Calculated mean nearest-neighbour distance, effective electron mass and effective hole mass: crystals of space group Cm

The following 10 crystals of space group Cm are listed with their mean nearest-neighbour distance, effective electron mass and effective hole mass, as calculated in VASP 6.6.1 with LDA.

<table>
<tr><th>crystal</th><th>mean nearest-neighbour distance (Å)</th><th>electron mass (mₑ)</th><th>hole mass (mₑ)</th></tr>
<tr><td>AlGa4InN6</td><td>1.927</td><td>0.184</td><td>0.509</td></tr>
<tr><td>GaAlSb2</td><td>2.630</td><td>0.079</td><td>0.123</td></tr>
<tr><td>HfTi2Pb3O9</td><td>2.014</td><td>0.788</td><td>0.495</td></tr>
<tr><td>InAlN2</td><td>1.946</td><td>0.182</td><td>0.419</td></tr>
<tr><td>AlGa2InAs4</td><td>2.454</td><td>0.038</td><td>0.086</td></tr>
<tr><td>Sc3AlGaIn3N8</td><td>2.173</td><td>0.443</td><td>0.599</td></tr>
<tr><td>HfSiC2</td><td>1.969</td><td>0.648</td><td>0.769</td></tr>
<tr><td>Sc2GaPO7</td><td>1.719</td><td>2.463</td><td>2.610</td></tr>
<tr><td>Zn7Te5SeS</td><td>2.477</td><td>0.095</td><td>0.196</td></tr>
<tr><td>ZnPb2SeS2</td><td>2.482</td><td>0.200</td><td>0.413</td></tr>
</table>

The table shows a tendency toward a smaller effective hole mass in crystals with a larger mean nearest-neighbour distance. One exception: Sc3AlGaIn3N8, with mean nearest-neighbour distance 2.173 Å, has an effective hole mass of 0.599 mₑ, while InAlN2, with mean nearest-neighbour distance 1.946 Å, has 0.419 mₑ. So Sc3AlGaIn3N8 has the larger mean nearest-neighbour distance but its effective hole mass is larger. HfSiC2 and AlGa4InN6 form another exception: HfSiC2 has the larger mean nearest-neighbour distance (1.969 Å against 1.927 Å), yet its effective hole mass is larger (0.769 mₑ against 0.509 mₑ). Of the crystals listed, GaAlSb2 has the largest mean nearest-neighbour distance and Sc2GaPO7 the smallest.